## Calculated formation energy and Young's modulus of crystals that contain germanium

Here we have 8 crystals that contain germanium. For each one the table gives the formation energy and Young's modulus. These are calculated values, from PBE+D3(BJ) runs in CP2K 2026.2.

| crystal | structure | formation energy (eV/atom) | Young's modulus (GPa) |
|---|---|---|---|
| CdGeCl6 | R3 | −1.019 | 20.6 |
| RbGeIBr2 | P4/mmm | −1.232 | 33.8 |
| GeSn14C | F-43m | 0.228 | 49.9 |
| SiGeO4 | C222_1 | −2.103 | 55.5 |
| SiGe9 | I-4m2 | 0.016 | 118.1 |
| Ge2N2O | Cmc2_1 | −0.478 | 135.1 |
| Ge3C | P3m1 | 0.544 | 135.8 |
| GeSn4C3 | P-43m | 0.848 | 145.5 |

Which crystal has the highest formation energy? It is GeSn4C3, at 0.848 eV/atom. The lowest belongs to SiGeO4, at −2.103 eV/atom. There is a trend here. As the formation energy goes up, the Young's modulus tends to go up too. Expect some exceptions.

The trend does not hold for every pair. Compare CdGeCl6 with SiGeO4. The formation energy of CdGeCl6 is −1.019 eV/atom, that of SiGeO4 is −2.103 eV/atom. But the Young's modulus of CdGeCl6 is lower, at 20.6 GPa against 55.5 GPa. Look at the 3 crystals that contain carbon. On average their formation energy is 0.540 eV/atom. For all the others it is −0.963 eV/atom.